Computed band gap and formation energy for a set of crystals of space group P6_3/m

The table below lists the band gap and formation energy of 6 crystals of space group P6_3/m, as calculated with PBEsol in ABINIT. No calculation is involved in the mean atomic mass, which is determined by the formula.

\begin{tabular}{lrrr}
\hline
crystal & band gap (eV) & mean atomic mass (u) & formation energy (eV/atom) \\
\hline
Si3N4 & 4.198 & 20.04 & -1.27 \\
YH3O3 & 3.841 & 19.99 & -2.04 \\
LaH3O3 & 3.720 & 27.13 & -2.01 \\
InH3O3 & 2.576 & 23.69 & -1.21 \\
Sn3N4 & 0.180 & 58.88 & 0.21 \\
Sn3P4 & 0.000 & 68.58 & 0.27 \\
\hline
\end{tabular}

An inverse relation between mean atomic mass and band gap is observed: a higher mean atomic mass mostly goes with a smaller band gap. This does not hold for Si3N4 compared with YH3O3. With a higher mean atomic mass, 20.04 u versus 19.99 u, Si3N4 nonetheless has a larger band gap, 4.198 eV versus 3.841 eV. For the subset of 3 crystals that contain oxygen, the average band gap amounts to 3.379 eV, whereas the other crystals average 1.459 eV.

With PBEsol, band gaps are generally obtained smaller than in measurements.